### A table of bulk modulus, volume per atom, formation energy and minimum direct gap for crystals of space group R3

Using VASP with PBE, the bulk modulus, volume per atom, formation energy and minimum direct gap were calculated for 18 crystals of space group R3. The table below shows what came out. Measured volumes are usually slightly smaller than those from PBE, so the densities from PBE tend to be slightly too low.

| crystal | bulk modulus (GPa) | volume per atom (Å³) | formation energy (eV/atom) | minimum direct gap (eV) |
|---|---|---|---|---|
| Al5GaN6 | 190.7 | 10.82 | −1.25 | 3.60 |
| ScGa3O6 | 185.8 | 10.58 | −2.22 | 3.20 |
| ScAl5N6 | 179.0 | 11.20 | −1.41 | 3.85 |
| Mg2TiSiO6 | 175.1 | 9.74 | −2.82 | 3.42 |
| Ti2GaCuO6 | 168.2 | 10.48 | −2.27 | 1.00 |
| MgHf2ZnO6 | 163.1 | 11.72 | −2.90 | 4.42 |
| MgZnGe2O6 | 162.2 | 10.22 | −1.85 | 2.83 |
| Mg2SiSnO6 | 156.9 | 10.29 | −2.37 | 3.47 |
| Zr3Si3N8 | 150.0 | 12.03 | −1.10 | 2.44 |
| LaSc3O6 | 146.4 | 13.00 | −3.49 | 4.25 |
| MgTi2GeO6 | 143.4 | 11.27 | −2.56 | 2.06 |
| ZrHfCd2O6 | 135.7 | 13.63 | −2.47 | 2.56 |
| Li2SnTeO6 | 125.0 | 10.76 | −1.57 | 1.86 |
| Li2HfWO6 | 119.9 | 10.91 | −2.62 | 3.15 |
| Li2PbTeO6 | 100.9 | 11.42 | −1.33 | 1.14 |
| ScGaBi2O6 | 97.7 | 13.37 | −1.93 | 3.20 |
| Ag6MoSiO8 | 44.3 | 15.81 | −1.05 | 0.93 |
| KNaSb2O6 | 43.2 | 15.25 | −1.63 | 2.76 |

Comparing any two crystals in the table, the one with the higher bulk modulus will usually have the smaller volume per atom. This is a general pattern rather than a rule without exceptions. One exception is given by MgHf2ZnO6 and Li2SnTeO6, with values of bulk modulus of 163.1 GPa and 125.0 GPa and values of volume per atom of 11.72 Å³ and 10.76 Å³. Here the crystal with the higher bulk modulus, MgHf2ZnO6, has the larger volume per atom. Taking the mean bulk modulus over the 3 crystals that contain nitrogen gives 173.2 GPa. For the remaining crystals, the mean is 131.2 GPa.